This brief records the outward shift of the neighbours and gap between filled and empty levels calculated for 14 chlorine vacancies in crystals that contain chlorine. All values came from PBEsol calculations run in GPAW 26.7.0.

```
crystal      crystal structure                                                                  defect  mean outward shift of neighbours (Å)  gap between filled and empty levels (eV)
Ca3AsCl3                 Pm-3m                                            Cl vacancy, cell of 27 atoms                                 0.021                                      0.34
Cs6BrCl5                  Cmmm                              Cl vacancy (site 1 of 3), cell of 23 atoms                                 0.028                                      0.10
Na3Li3I2Cl4               P2/m                              Cl vacancy (site 1 of 2), cell of 23 atoms                                 0.051                                      0.06
Cu4I3Cl                  P-43m                                            Cl vacancy, cell of 31 atoms                                -0.836                                      0.00
LiCl                      Immm   Cl vacancy, +1.6% biaxial strain in the (110) plane, cell of 31 atoms                                -0.019                                      1.02
BaClF                   P4/nmm                                            Cl vacancy, cell of 23 atoms                                -0.007                                      0.66
CsCl                 rock salt                                            Cl vacancy, cell of 31 atoms                                 0.033                                      0.13
Na5BrCl4                  R-3m                              Cl vacancy (site 1 of 2), cell of 29 atoms                                -0.001                                      0.09
Na2MnCl4                  Pbam                              Cl vacancy (5-fold site), cell of 27 atoms                                 0.257                                      0.00
Ca2AsCl                   P3m1  Cl vacancy, +1.5% biaxial strain in the (0001) plane, cell of 35 atoms                                 0.024                                      0.27
Li6MgCl8                 Fm-3m                              Cl vacancy (5-fold site), cell of 29 atoms                                -0.006                                      0.48
NaCl                 rock salt                                            Cl vacancy, cell of 31 atoms                                -0.004                                      0.34
NaLiCl2                 P4/mmm                    Cl vacancy (next to 4 Li and 2 Na), cell of 31 atoms                                 0.010                                      0.63
AgCl                 rock salt                                            Cl vacancy, cell of 31 atoms                                -0.725                                      0.00
```

The mean gap between filled and empty levels was 0.55 eV for the 4 crystals that contain lithium and 0.19 eV for all other entries. No clear relation between the gap between filled and empty levels and the outward shift of the neighbours appeared in this table.